This table collects our r2SCAN results for the mean nearest-neighbour distance, band gap and effective electron mass of 12 crystals of three elements. We run all calculations in VASP.

| crystal | structure | mean nearest-neighbour distance (Å) | band gap (eV) | electron mass (mₑ) |
|---|---|---|---|---|
| MgHg2Te3 | I-4m2 | 2.820 | 0.478 | 0.05 |
| AlSbAs2 | Pmn2_1 | 2.502 | 0.922 | 0.19 |
| Al2SbAs | Pmn2_1 | 2.510 | 1.134 | 0.35 |
| AlIn2N3 | Immm | 2.167 | 1.387 | 0.16 |
| NaYbTe2 | R-3m | 3.090 | 1.612 | 0.44 |
| Si2GeN4 | R3m | 1.843 | 3.155 | 0.37 |
| Ca2SnO4 | Pbam | 2.159 | 3.463 | 0.38 |
| ScInO3 | R3c | 2.083 | 3.471 | 0.40 |
| Sr4Nb2O9 | P-3m1 | 2.124 | 3.505 | 0.83 |
| Zr3HfO8 | P4/mmm | 2.196 | 3.889 | 0.88 |
| AlGa3O6 | R-3 | 1.903 | 4.152 | 0.29 |
| Y3AlF12 | Im-3m | 1.997 | 7.389 | 0.63 |

The effective electron mass is largest for Zr3HfO8, at 0.88 mₑ, and smallest for MgHg2Te3, at 0.05 mₑ. In most cases, a larger effective electron mass goes with a larger band gap.

NaYbTe2 and AlGa3O6 go against this tendency: NaYbTe2 has the larger effective electron mass (0.44 mₑ against 0.29 mₑ), yet its band gap is smaller, 1.612 eV against 4.152 eV. Averaged over the 5 crystals that contain oxygen, the effective electron mass is 0.56 mₑ, against 0.31 mₑ for the remaining crystals.